**Point defects in crystals that contain cobalt: density of states near the Fermi level and change in volume per atom**

This brief covers 9 point defects in crystals that contain cobalt. The density of states near the Fermi level and change in volume per atom in the table come from my PBEsol calculations in VASP 6.6.1.

| crystal | crystal structure | defect | DOS within 0.4 eV of the Fermi level (states/eV per atom) | change in volume (%) |
|---|---|---|---|---|
| Al4CoCu2Ir | P4mm | 6.25% Ge | 0.35 | 0.4 |
| Co2Cu | P2/m | 25% Pd | 1.15 | 3.2 |
| CoNi2Si6 | P-3m1 | Al-doped, cell of 36 atoms | 0.21 | 0.6 |
| Al10CoMo | R-3 | 10% Zn | 0.36 | -1.3 |
| CsCo2As2 | I4/mmm | Ni-doped, cell of 25 atoms | 0.61 | 0.3 |
| Co | hcp | 6.25% Ag, −1.2% biaxial strain in the (0001) plane | 0.99 | 2.2 |
| Al2CoCu3 | R-3m | 8.33% Pt | 0.75 | 1.2 |
| CoPt | R-3m | 6.25% Zn | 1.10 | 0.4 |
| FeCo4Ni3 | P3m1 | 6.25% Ga | 1.28 | -0.8 |

In this table, the change in volume per atom and the density of states near the Fermi level show no clear relation.